# Mean nearest-neighbour distances of crystals that contain copper

For 13 crystals that contain copper, the mean nearest-neighbour distances were obtained from SevenNet-l3i5 calculations carried out with SevenNet 0.13.0, and the results are collected in the following table. Mean atomic masses are fixed by the chemical formula and therefore require no calculation.

```
crystal	mean nearest-neighbour distance (Å)	mean atomic mass (u)
InCu3O2 (Pmma)	1.9444	56
MgCoCu2O4 (Cm)	1.9620	34
Ba2Tl2CuO6 (I4/mmm)	2.1485	77
CdCu2SnS4 (I-42m)	2.3752	61
Sr2Cu2SeOF2 (P4mm)	2.3971	54
Cu2S (antifluorite)	2.4042	53
FeCoCu (P3m1)	2.4120	59
Cu2Te (Imm2)	2.5173	85
Al5Cu2Ag2Rh (Cm)	2.5404	58
CeCu2SiGe (I4mm)	2.5449	74
CuPtGe2 (Pnnm)	2.5671	101
EuCuP (P6_3/mmc)	2.6029	82
InCu2 (P6_3/mmc)	2.6123	81
```

The mean nearest-neighbour distance ranges from 1.9444 Å for InCu3O2 to 2.6123 Å for InCu2. A higher mean atomic mass is usually accompanied by a larger mean nearest-neighbour distance in this table. Not every crystal fits. Ba2Tl2CuO6 has a higher mean atomic mass than Al5Cu2Ag2Rh (77 u against 58 u), but a smaller mean nearest-neighbour distance (2.1485 Å against 2.5404 Å).